Listed below are 8 crystals of space group P-6m2 with their elastic constant C12, shear modulus and density, all calculated with LDA using VASP.

```
crystal    C12 (GPa)  shear modulus (GPa)  density (g/cm³)
Rb3ICl2         15.2                  7.5              3.5
CsBa2PI2        20.4                 12.2              4.7
CsBa2PBr2       23.0                 12.9              4.5
CsBa2PCl2       25.0                 13.4              4.1
MoTeSe          39.1                 39.0              7.7
SiGe            48.5                 56.9              4.0
Al6NiRu        167.6                 44.9              4.6
TaMoC2         234.6                195.0             11.8
```

The values of elastic constant C12 span from 234.6 GPa for TaMoC2 down to 15.2 GPa for Rb3ICl2. As a tendency, the elastic constant C12 increases with the shear modulus.

SiGe has a higher shear modulus than Al6NiRu, 56.9 GPa against 44.9 GPa. Its elastic constant C12 is nevertheless lower, 48.5 GPa against 167.6 GPa. For the 3 crystals that contain phosphorus, the mean elastic constant C12 is 22.8 GPa, against 101.0 GPa for the rest.

Volumes from LDA are usually slightly smaller than measured volumes. Densities from LDA are correspondingly slightly too high.